## Calculated values: gap between filled and empty levels and maximum atomic spin moment of point defects in crystals that contain oxygen

This table covers 14 point defects in crystals that contain oxygen. Their gap between filled and empty levels and maximum atomic spin moment were obtained from calculations with HSE06 in the unnamed plane-wave code. The crystal structures were relaxed beforehand with PBE.

```
crystal     crystal structure                                                               defect  gap between filled and empty levels (eV)  max. spin moment of an atom (μB)
FeBiSO2                  P4mm                                     F interstitial, cell of 31 atoms                                     0.989                              3.86
Ba2MnO3                  C2/c                           Ba vacancy (site 1 of 2), cell of 23 atoms                                     1.415                              3.79
Zn3CdO4                    Pm  Ag-doped, −1.5% biaxial strain in the (001) plane, cell of 32 atoms                                     1.135                              0.36
Mn3O4                I4_1/amd                                     O interstitial, cell of 29 atoms                                     0.741                              4.08
InCuO2                   R-3m                                           Co-doped, cell of 28 atoms                                     1.192                              3.12
GaBO3                    R-3c                                           Cd-doped, cell of 40 atoms                                     0.000                              0.22
Na2LiRh3O6               C2/m                                            P-doped, cell of 36 atoms                                     1.039                              0.15
Sc2Si2O7                 C2/m                                           Ti-doped, cell of 55 atoms                                     3.337                              0.74
La2O3                   P-3m1                                           As-doped, cell of 30 atoms                                     0.000                              0.47
SnO2                     Pbcn                                           In-doped, cell of 24 atoms                                     0.000                              0.22
TaNb2BiO10               Amm2                                           Hf-doped, cell of 28 atoms                                     0.681                              0.23
TiO2                    Fd-3m                                                               25% Yb                                     0.000                              1.00
SrTiO3                    R3m                                           Fe-doped, cell of 35 atoms                                     0.000                              3.52
VS2O8                      R3                                    Li interstitial, cell of 34 atoms                                     0.978                              1.51
```

The O interstitial in Mn3O4 shows the largest maximum atomic spin moment in the table (4.08 μB), while P-doped Na2LiRh3O6 shows the smallest maximum atomic spin moment (0.15 μB). The table shows no clear relation between the maximum atomic spin moment and the gap between filled and empty levels.